## Volume per atom and density of crystals that contain niobium

The table below gives volume per atom and density for 9 crystals that contain niobium, calculated with PET-OMat-S using UPET. The column with the mean atomic mass was not calculated. It is simply worked out from the chemical formula.

| crystal | structure | volume per atom (Å³) | mean atomic mass (u) | density (g/cm³) |
|---|---|---|---|---|
| Nb2W5 | C2/m | 16.68 | 157.9 | 15.713 |
| NbTe4 | P4/mcc | 29.96 | 120.7 | 6.687 |
| TaNb3As2P2 | Cm | 16.94 | 83.9 | 8.225 |
| NbMoGe4 | P4/mmm | 15.99 | 79.9 | 8.297 |
| TiNb2Co4Ag | R-3m | 13.91 | 72.2 | 8.616 |
| Ta3NbO10 | P4mm | 19.38 | 56.8 | 4.870 |
| Nb3Ru2N5 | R-3m | 10.49 | 55.1 | 8.722 |
| Nb5C2N3 | R-3m | 11.24 | 53.1 | 7.841 |
| NaLi3ScNbN4 | Pm | 11.46 | 23.8 | 3.445 |

As a rule, the mean atomic mass is higher where the volume per atom is larger. This is a tendency, not a strict law. Compare Ta3NbO10 with Nb2W5. Although Ta3NbO10 has the larger volume per atom (19.38 Å³, against 16.68 Å³), its mean atomic mass of 56.8 u is lower than the 157.9 u of Nb2W5.

Compare Nb2W5 and TaNb3As2P2. Their volumes per atom, 16.68 Å³ and 16.94 Å³, are close, while their mean atomic masses are not: 157.9 u for Nb2W5, 83.9 u for TaNb3As2P2. Of the crystals listed, NbTe4 has the largest volume per atom (29.96 Å³) and Nb3Ru2N5 the smallest (10.49 Å³).